## Data on change in volume per atom, substitution energy and distance to the site's neighbours for magnesium-doped crystals

This table gives the change in volume per atom, substitution energy and distance to the site's neighbours of 10 magnesium-doped crystals. Every value was computed with PET-OMat-S using UPET.

| crystal | crystal structure | defect | change in volume (%) | substitution energy (eV) | mean distance to neighbours (Å) |
|---|---|---|---|---|---|
| Sc2InN3 | P-3m1 | Mg-doped, +3% biaxial strain in the (0001) plane, cell of 24 atoms | -1.0 | -1.5 | 2.3249 |
| Ga2SbP | P3m1 | Mg-doped, cell of 36 atoms | 0.4 | -0.6 | 2.6430 |
| In7Pt3 | Im-3m | Mg-doped, cell of 40 atoms | -0.4 | -0.5 | 2.8202 |
| Cd | hcp | Mg-doped, +2% biaxial strain in the (0001) plane, cell of 36 atoms | -0.2 | -0.3 | 3.1603 |
| Ga2InN3 | P6_3mc | Mg-doped, cell of 36 atoms | 0.7 | 0.1 | 2.1118 |
| GaN | wurtzite | Mg-doped, cell of 36 atoms | 0.7 | 0.3 | 2.0560 |
| GaP | wurtzite | Mg-doped, cell of 36 atoms | 1.0 | 0.3 | 2.4868 |
| LiCl | rock salt | Mg-doped, cell of 32 atoms | 1.9 | 2.2 | 2.5374 |
| TiTa3C4 | P4/mmm | Mg-doped, cell of 32 atoms | 0.5 | 2.8 | 2.2601 |
| TiSi2 | Fddd | Mg-doped, cell of 36 atoms | 1.3 | 2.9 | 2.7718 |

Sorting by substitution energy shows a tendency: the higher the substitution energy, the larger the change in volume per atom, with some departures. For Mg-doped TiTa3C4 (substitution energy 2.8 eV, change in volume per atom 0.5 %) and Mg-doped GaP (substitution energy 0.3 eV, change in volume per atom 1.0 %), the tendency fails: the higher substitution energy belongs to Mg-doped TiTa3C4, yet its change in volume per atom is smaller. Averaged over the 3 crystals that contain indium, the substitution energy is -0.6 eV. For the rest, it is 1.1 eV.